### The layer spacing and energy above the bulk of sheets that contain selenium

Calculations with MACE-MPA-0+D3(BJ) in MACE 0.3.16 give the layer spacing and energy above the bulk of 15 sheets that contain selenium, collected in the table.

| crystal | form | layer spacing (Å) | energy above the bulk (J/m²) |
|---|---|---|---|
| Sn3Se2S4 | 2 layers | 5.725 | 0.36 |
| Sn2SeS3 | 3 layers | 5.750 | 0.36 |
| Hf3TiSe7S | 2 layers | 5.953 | 0.51 |
| SiSeS | 2 layers | 5.965 | 0.37 |
| Sn3Se5S | 2 layers | 5.997 | 0.38 |
| Zr3HfSe8 | 2 layers | 6.056 | 0.44 |
| Sb2Se3 | 3 layers | 6.077 | 0.50 |
| W2SeS3 | 3 layers | 6.225 | 0.53 |
| WMoSe2S2 | 2 layers | 6.365 | 0.51 |
| WMoSe4 | 2 layers | 6.522 | 0.50 |
| MoSe2 | 5 layers | 6.565 | 0.52 |
| WTeSe | 3 layers | 6.580 | 0.69 |
| Al2TeSe | 4 layers | 8.185 | 0.25 |
| Al2SeS | 3 layers | 8.188 | 0.18 |
| Sb2TeSe2 | 3 layers | 9.507 | 0.44 |

No consistent trend connects the layer spacing with the energy above the bulk here. The layer spacing spans from 5.725 Å for Sn3Se2S4 to 9.507 Å for Sb2TeSe2.